I calculated the effective electron mass, effective hole mass and Poisson's ratio of 9 crystals of four elements with PBEsol, using the unnamed plane-wave code, and the table lists the results.

```
crystal       structure  electron mass (mₑ)  hole mass (mₑ)  Poisson's ratio
MgAg2SnS4         I-42m                0.11           0.269             0.39
Mg2Cd2Se3S           Cm                0.14           0.421             0.37
Mg2Zn3CdO6         P31m                0.21           0.630             0.37
MgCd2HgSe4        I-42m                0.07           0.181             0.37
Mg2Zn3TeSe4         R3m                0.11           0.402             0.35
Si4GeSnN8            Pm                0.43           1.191             0.32
InSb2BrO4        P4/mmm                0.24           0.698             0.29
Al3In2AsP4          R3m                0.35           0.252             0.28
Na2La2Si3O10     I4/mmm                0.43           1.287             0.26
```

I find the highest Poisson's ratio for MgAg2SnS4 and the lowest for Na2La2Si3O10, at 0.39 and 0.26 respectively. A larger effective electron mass mostly goes with a lower Poisson's ratio in this table. Compare Mg2Zn3CdO6 and Mg2Zn3TeSe4. Although the effective electron mass of Mg2Zn3CdO6 (0.21 mₑ) is larger than that of Mg2Zn3TeSe4 (0.11 mₑ), the Poisson's ratio of Mg2Zn3CdO6 (0.37) is higher than that of Mg2Zn3TeSe4 (0.35). I compared the 5 crystals that contain magnesium with the remainder. Their mean Poisson's ratio is 0.37, that of the others 0.29.